Net spin moments per atom for a set of crystals of four elements

Below are calculated values of the net spin moments per atom for 9 crystals of four elements. The method is r2SCAN, and the program is VASP. The structures used here come from an earlier relaxation with PBE+U. Unlike the other columns, the mean atomic mass comes from the formula alone.

```
crystal	structure	net moment per atom (μB)	mean atomic mass (u)
MnFe2As2O10	Fddd	0.867	31.76
Na2MnGeO4	Pc	0.625	29.69
V4Ni2O9F3	Amm2	0.389	29.01
ScMnCd3O6	R-3c	0.362	48.47
La5CoRe3O16	P-1	0.200	62.72
KTiNiF7	Cmcm	0.200	27.86
K2ZnCoF6	P4/mmm	0.000	31.65
NaNiSi3O8	P-1	0.000	22.61
Ba4Cr6MoO16	Fmm2	0.000	44.93
```

In this table, the mean atomic mass and the net spin moment per atom show no clear relation. MnFe2As2O10 and K2ZnCoF6 are close in mean atomic mass (31.76 u, 31.65 u). They differ clearly in net spin moment per atom (0.867 μB, 0.000 μB). Whether each crystal can be made is not settled by such calculations. Some of them exist only on paper.